Computed maximum shift of a host atom, density of states near the Fermi level and outward shift of the neighbours of point defects in crystals that contain carbon

Using GPAW 26.7.0 with PBEsol, I obtained maximum shift of a host atom, density of states near the Fermi level and outward shift of the neighbours for 12 point defects in crystals that contain carbon. These are listed in the table.

```
crystal   crystal structure                                             defect  max. shift of a host atom (Å)  DOS within 0.4 eV of the Fermi level (states/eV per atom)  mean outward shift of neighbours (Å)
YCI                       –                 C vacancy, sheet, cell of 23 atoms                          0.635                                                       0.24                                -0.635
Si2Ge5C                P3m1         Ge vacancy (site 2 of 5), cell of 31 atoms                          0.486                                                       0.23                                -0.454
Si4Ge3C                Amm2  C-on-Si antisite (next to 4 Ge), cell of 32 atoms                          0.305                                                       0.13                                -0.293
SiGe2C                 P3m1                        C vacancy, cell of 35 atoms                          1.491                                                       0.16                                -0.241
Si2GeC                   Pm          C vacancy (site 1 of 3), cell of 23 atoms                          0.476                                                       0.20                                -0.206
Si5Ge2C                Pmm2                        C vacancy, cell of 31 atoms                          0.224                                                       0.18                                -0.072
NbAlSiC                 R3m                Si-on-Al antisite, cell of 28 atoms                          0.069                                                       0.28                                -0.067
Zr3TiC4               Pm-3m                Ti-on-Zr antisite, cell of 32 atoms                          0.050                                                       0.17                                -0.050
WSiC2                  P3m1   W-on-Si antisite (site 1 of 2), cell of 32 atoms                          0.269                                                       0.34                                 0.091
SrHfB2C2              P-3m1                        C vacancy, cell of 23 atoms                          0.115                                                       0.28                                 0.107
TaNbC2                P-6m2                       Nb vacancy, cell of 35 atoms                          0.185                                                       0.59                                 0.172
SnGeSiC                P3m1                Sn-on-Si antisite, cell of 36 atoms                          0.203                                                       0.11                                 0.175
```

The largest value of density of states near the Fermi level in this set, 0.59 states/eV per atom, is that of the Nb vacancy in TaNbC2. The smallest, 0.11 states/eV per atom, is that of the Sn-on-Si antisite in SnGeSiC. I see no clear relation between the maximum shift of a host atom and the density of states near the Fermi level in this table. Among the entries, 6 crystals contain germanium. Their mean density of states near the Fermi level comes to 0.17 states/eV per atom, while the remaining crystals give 0.32 states/eV per atom.